## Computed formation energy, mean nearest-neighbour distance and density of states near the Fermi level for crystals of three elements

Each row of the table is one of 12 crystals of three elements, and the columns give the formation energy, mean nearest-neighbour distance and density of states near the Fermi level. These values were obtained by calculation with LDA in Quantum ESPRESSO 7.5.

```
crystal   structure  formation energy (eV/atom)  mean nearest-neighbour distance (Å)  DOS within 0.2 eV of the Fermi level (states/eV per atom)
CdCu2Pb     Heusler                        0.28                               2.7933                                                      0.306
YMg4In        F-43m                       -0.01                               3.0701                                                      0.641
PtWMo2       P4/mmm                       -0.10                               2.7543                                                      0.796
Ti2AlRu      P4/mmm                       -0.52                               2.6358                                                      0.941
GaInPd4       P-6m2                       -0.54                               2.5719                                                      0.286
WMo3N4        P-3m1                       -0.81                               2.1449                                                      0.429
CrMoN2         Pmm2                       -0.82                               2.0615                                                      0.591
ZrTi2C3      I4/mmm                       -0.85                               2.1215                                                      0.134
Nb4VN5        P-6m2                       -1.54                               2.1625                                                      0.145
Sc5P2N3        R-3m                       -1.89                               2.3018                                                      0.261
Ti4NbN5        R-3m                       -2.04                               2.0948                                                      0.380
Zr2Hf3N5       R-3m                       -2.20                               2.2282                                                      0.318
```

Start by finding the ends of the range. YMg4In has the largest mean nearest-neighbour distance in the table, 3.0701 Å, and CrMoN2 has the smallest mean nearest-neighbour distance, 2.0615 Å. In this table, mean nearest-neighbour distance and formation energy tend to move in the same direction, with a larger mean nearest-neighbour distance in most cases pairing with a higher formation energy. The trend breaks for Zr2Hf3N5 and CrMoN2: Zr2Hf3N5 has a larger mean nearest-neighbour distance (2.2282 Å, against 2.0615 Å for CrMoN2), but the formation energy of Zr2Hf3N5 is lower, at -2.20 eV/atom against -0.82 eV/atom.